Here are 14 crystals that contain silicon. For each one we give the elastic constant C44, elastic constant C33, longitudinal speed of sound and elastic constant C13, calculated with PBEsol in GPAW.

```
crystal,structure,C44 (GPa),C33 (GPa),longitudinal speed of sound (km/s),C13 (GPa)
SiGe2Pb,P-4m2,37,86,4.0,41
BaSi2,P6/mmm,49,98,4.6,32
CdSiP2,I-42d,54,110,5.9,67
CaSiGe,R3m,44,126,5.9,26
SiGe4Sn,P3m1,37,135,4.9,32
Be2SiGeAs4,I-4,67,135,5.8,51
ZnSiO3,R-3c,29,148,6.4,72
TiSiC2,P6_3mc,54,245,9.0,130
ZrHfSiGe,P4/mmm,21,299,4.9,37
YTaSiGeO8,I-4,54,302,6.9,134
Hf2SiGeO8,I-4,82,359,6.9,153
MnSi2,P4/mmm,111,380,8.2,118
WSiC2,P3m1,72,494,6.7,132
WSi2,I4/mmm,211,560,7.1,102
```

- In most cases a higher elastic constant C13 goes with a higher longitudinal speed of sound.
- SiGe2Pb and CaSiGe break the pattern. SiGe2Pb has the higher elastic constant C13, at 41 GPa against 26 GPa. Its longitudinal speed of sound, 4.0 km/s, is lower than the 5.9 km/s of CaSiGe.
- Hf2SiGeO8 against TiSiC2 breaks the tendency too. The elastic constant C13 is 153 GPa for Hf2SiGeO8 and 130 GPa for TiSiC2, so Hf2SiGeO8 has the higher elastic constant C13. Even so, Hf2SiGeO8 has the lower longitudinal speed of sound, with 6.9 km/s against 9.0 km/s.
- Compare TiSiC2 with WSiC2. The elastic constant C13 is almost equal (130 GPa and 132 GPa). The longitudinal speed of sound is not: 9.0 km/s for TiSiC2, 6.7 km/s for WSiC2.